Debye temperature, elastic constant C11 and shear modulus of crystals of space group Pm-3m

The values in the following table, the Debye temperature, elastic constant C11 and shear modulus of 12 crystals of space group Pm-3m, were obtained from PET-OMat-S calculations in UPET.

| crystal | elastic Debye temperature (K) | C11 (GPa) | shear modulus (GPa) |
|---|---|---|---|
| Se | 101.9 | 63.23 | 4.16 |
| SbO | 302.8 | 207.77 | 36.45 |
| SrEu3O4 | 375.8 | 190.17 | 64.05 |
| Sc3BBi | 395.2 | 182.57 | 62.31 |
| Hf3InN4 | 445.8 | 434.43 | 115.45 |
| ZnMo3N | 479.8 | 460.45 | 105.86 |
| SrCo3O4 | 488.8 | 225.79 | 64.27 |
| LiNi3C | 491.5 | 344.34 | 64.14 |
| Sc3InN | 518.0 | 209.78 | 83.41 |
| ZnCo3N | 520.7 | 348.70 | 95.68 |
| GaFe3N | 568.8 | 319.97 | 115.43 |
| V4CN3 | 815.4 | 586.26 | 156.40 |

Crystals with a higher elastic constant C11 tend to have a higher shear modulus as well. One exception is LiNi3C, which has a higher elastic constant C11 than Sc3InN (344.34 GPa against 209.78 GPa) but a lower shear modulus (64.14 GPa against 83.41 GPa). Of the crystals in the table, V4CN3 has the highest shear modulus, at 156.40 GPa, while Se has the lowest, at 4.16 GPa. The 6 crystals that contain nitrogen have a mean shear modulus of 112.04 GPa, against 49.23 GPa for the others.